Calculation of densities of states near the Fermi level for crystals of space group I4/mmm

In the table, calculated values of the densities of states near the Fermi level are given for 7 crystals of space group I4/mmm. The calculations were performed with VASP 6.6.1 at the optB88-vdW level. All structures had been relaxed previously, using PBEsol. The mean atomic mass is not a result of the calculations but follows directly from the chemical formula.

| crystal | mean atomic mass (u) | DOS within 0.2 eV of the Fermi level (states/eV per atom) |
|---|---|---|
| In3Au | 135.4 | 0.452 |
| In3Ag | 113.1 | 0.425 |
| In3Cu | 102.0 | 0.426 |
| WSi2 | 80.0 | 0.085 |
| Lu2CuO4 | 68.2 | 0.096 |
| Sc2CuO4 | 31.1 | 0.089 |
| Li4CuF5 | 18.6 | 0.070 |

Where the density of states near the Fermi level is higher, the mean atomic mass is mostly higher too. A departure from this tendency is seen for In3Cu and In3Ag. Although the density of states near the Fermi level of In3Cu (0.426 states/eV per atom) is higher than that of In3Ag (0.425 states/eV per atom), its mean atomic mass is lower, at 102.0 u against 113.1 u.